The following table gives ionisation energy and band gap for 10 films that contain zinc. The values were obtained from HSE06 calculations performed with VASP 6.6.1. The geometries were not optimised in these runs but taken from relaxations performed with r2SCAN.

\begin{tabular}{lrrrr}
\hline
crystal & crystal structure & film & ionisation energy (eV) & band gap (eV) \\
\hline
ZnMoN2(11-20) & P6\_3/mmc & 4.3 Å & 4.605 & 0.718 \\
ZnSnSb2(110) & I-42d & 4.4 Å & 5.180 & 1.042 \\
ZnCu2GeSe2S2(010) & Pmn2\_1 & 13.2 Å & 5.620 & 1.784 \\
ZnCd4Te4Se(11-20) & R3m & 6.7 Å & 5.830 & 2.278 \\
MgZnCd3Te5(11-20) & R3m & 9.0 Å & 5.901 & 2.426 \\
ZnHgSe2(11-20) & R3m & 10.4 Å & 6.017 & 1.709 \\
ZnGeN2(11-20) & R3m & 8.0 Å & 6.106 & 1.416 \\
MgZn2CdS4(010) & Cm & 3.9 Å & 7.038 & 4.074 \\
Zn2AgBO4(100) & I-42m & 9.5 Å & 7.278 & 2.142 \\
ZnSiO3(11-20) & R3m & 7.8 Å & 8.162 & 4.615 \\
\hline
\end{tabular}

The ionisation energy ranges from 4.605 eV for ZnMoN2(11-20) to 8.162 eV for ZnSiO3(11-20). In general, the band gap is larger where the ionisation energy is higher, although the trend is not strict. The tendency does not hold for ZnGeN2(11-20) compared with ZnCd4Te4Se(11-20). Although the ionisation energy of ZnGeN2(11-20) is higher, 6.106 eV as opposed to 5.830 eV, its band gap of 1.416 eV is smaller than the 2.278 eV of ZnCd4Te4Se(11-20).